**Formation energy, volume per atom and density in a set of crystals that contain tungsten**

I calculated the formation energy, volume per atom and density of 13 crystals that contain tungsten with PET-OMAD-S in UPET and list the results in the table below. Unlike the other columns, the mean atomic mass requires no calculation and is derived from the formula alone.

```
crystal	formation energy (eV/atom)	volume per atom (Å³)	mean atomic mass (u)	density (g/cm³)
TaW (P3m1)	0.35	17.1	182.39	17.673
AgW6 (Fmmm)	0.17	15.8	172.99	18.156
W5Mo (C2/m)	0.00	15.6	169.19	17.959
AlW2 (Fmmm)	0.04	15.3	131.55	14.279
W2MoSn6 (C222)	0.31	19.1	130.65	11.361
ZrWGe (Ima2)	-0.28	17.0	115.90	11.314
WN (P6_3mc)	-0.39	10.0	98.92	16.399
ZrTaW2N4 (R-3m)	-0.75	10.5	86.99	13.776
TaWSi3Ge (Amm2)	-0.36	14.2	86.95	10.138
TaWMoN3 (P-6m2)	-0.73	10.2	83.79	13.616
VW2Si3Ge3 (Cm)	-0.27	13.9	80.09	9.573
NbWCN (Pmm2)	-0.75	10.5	75.69	11.970
Ti3Al2W3C4 (P3m1)	-0.55	12.0	66.43	9.182
```

- A larger volume per atom mostly goes along with a higher formation energy in this set.
- An exception is found for ZrWGe and AlW2: the volume per atom of ZrWGe is larger (17.0 Å³ against 15.3 Å³), yet its formation energy is lower (−0.28 eV/atom against 0.04 eV/atom).
- The volume per atom ranges from 10.0 Å³ for WN to 19.1 Å³ for W2MoSn6.